# Crystals of space group P1 that contain arsenic: calculated lattice parameter b, volume per atom and density

In the table that follows, each of 13 crystals of space group P1 that contain arsenic is listed with its lattice parameter b, volume per atom and density, as calculated in the unnamed code with PBE.

```json
[
  {"crystal": "Al7Sb3As3P", "b (Å)": 7.228, "volume per atom (Å³)": 25.70, "density (g/cm³)": 3.74},
  {"crystal": "Al5Ga4In3As12", "b (Å)": 8.247, "volume per atom (Å³)": 24.94, "density (g/cm³)": 4.60},
  {"crystal": "Al2In4As5P", "b (Å)": 7.324, "volume per atom (Å³)": 26.79, "density (g/cm³)": 4.75},
  {"crystal": "Al2Ga8Sb6AsP3", "b (Å)": 8.422, "volume per atom (Å³)": 26.28, "density (g/cm³)": 4.77},
  {"crystal": "Al2Ga8Sb6As3P", "b (Å)": 8.496, "volume per atom (Å³)": 26.96, "density (g/cm³)": 4.92},
  {"crystal": "AlGa5Sb2As4", "b (Å)": 7.223, "volume per atom (Å³)": 25.65, "density (g/cm³)": 4.96},
  {"crystal": "Ga7Sb3As2P2", "b (Å)": 7.187, "volume per atom (Å³)": 25.25, "density (g/cm³)": 5.00},
  {"crystal": "AlGa4In7As12", "b (Å)": 8.458, "volume per atom (Å³)": 27.06, "density (g/cm³)": 5.14},
  {"crystal": "AlIn5SbAs3PN", "b (Å)": 7.258, "volume per atom (Å³)": 26.25, "density (g/cm³)": 5.23},
  {"crystal": "In7Sb3As3P", "b (Å)": 7.766, "volume per atom (Å³)": 31.89, "density (g/cm³)": 5.30},
  {"crystal": "In4AsPO10", "b (Å)": 6.523, "volume per atom (Å³)": 13.53, "density (g/cm³)": 5.56},
  {"crystal": "AlIn5SbAs3N2", "b (Å)": 7.078, "volume per atom (Å³)": 24.12, "density (g/cm³)": 5.60},
  {"crystal": "Nb4AsP3", "b (Å)": 6.757, "volume per atom (Å³)": 16.43, "density (g/cm³)": 6.82}
]
```

The volume per atom and the lattice parameter b tend to rise together: where the volume per atom is larger, the lattice parameter b is usually larger too. A case that runs against it is Al7Sb3As3P, whose volume per atom of 25.70 Å³ exceeds the 24.94 Å³ of Al5Ga4In3As12, while its lattice parameter b of 7.228 Å is smaller than the value for Al5Ga4In3As12, 8.247 Å. Taking the 6 crystals that contain gallium as one group, we find a mean lattice parameter b of 8.005 Å, and for all other crystals 7.133 Å.

Volumes calculated with PBE are usually slightly larger than measured, which makes the densities slightly too low.